**Point defects in crystals that contain hafnium: maximum atomic spin moment, change in volume per atom and distance to the site's neighbours**

Listed here are 8 point defects in crystals that contain hafnium together with their maximum atomic spin moment, change in volume per atom and distance to the site's neighbours. The values come from PBEsol calculations run in VASP.

<table>
<tr><th>crystal</th><th>crystal structure</th><th>defect</th><th>max. spin moment of an atom (μB)</th><th>change in volume (%)</th><th>mean distance to neighbours (Å)</th></tr>
<tr><td>HfSiO4</td><td>I4_1/amd</td><td>Ba-doped, cell of 48 atoms</td><td>0.17</td><td>4.20</td><td>2.46</td></tr>
<tr><td>Ba3HfTi2O9</td><td>Amm2</td><td>11.1% N</td><td>0.52</td><td>0.79</td><td>2.01</td></tr>
<tr><td>Hf5GeN8</td><td>Pm</td><td>12.5% C</td><td>0.36</td><td>2.01</td><td>2.10</td></tr>
<tr><td>ZrHf3O8</td><td>P-4m2</td><td>8.33% Bi</td><td>0.18</td><td>1.71</td><td>2.20</td></tr>
<tr><td>SrHfO3</td><td>Cmcm</td><td>8.33% N</td><td>0.46</td><td>0.90</td><td>2.12</td></tr>
<tr><td>HfZn2O4</td><td>spinel</td><td>N-doped, cell of 28 atoms</td><td>0.34</td><td>0.13</td><td>2.04</td></tr>
<tr><td>HfTi2NbO8</td><td>Cmm2</td><td>N-doped, cell of 24 atoms</td><td>0.00</td><td>−0.03</td><td>1.97</td></tr>
<tr><td>HfCoNiSi2</td><td>I-4m2</td><td>Ga-doped, cell of 25 atoms</td><td>0.16</td><td>1.78</td><td>2.40</td></tr>
</table>

- On the whole, the distance to the site's neighbours and the change in volume per atom rise together: a larger distance to the site's neighbours mostly goes with a larger change in volume per atom.
- Compare ZrHf3O8 with 8.33% Bi with Hf5GeN8 with 12.5% C: the distance to the site's neighbours is 2.20 Å for ZrHf3O8 with 8.33% Bi and 2.10 Å for Hf5GeN8 with 12.5% C, so ZrHf3O8 with 8.33% Bi has the larger distance to the site's neighbours. Its change in volume per atom, however, is smaller, 1.71 % against 2.01 %.
- The largest change in volume per atom in the table belongs to Ba-doped HfSiO4, at 4.20 %, and the smallest to N-doped HfTi2NbO8, at −0.03 %.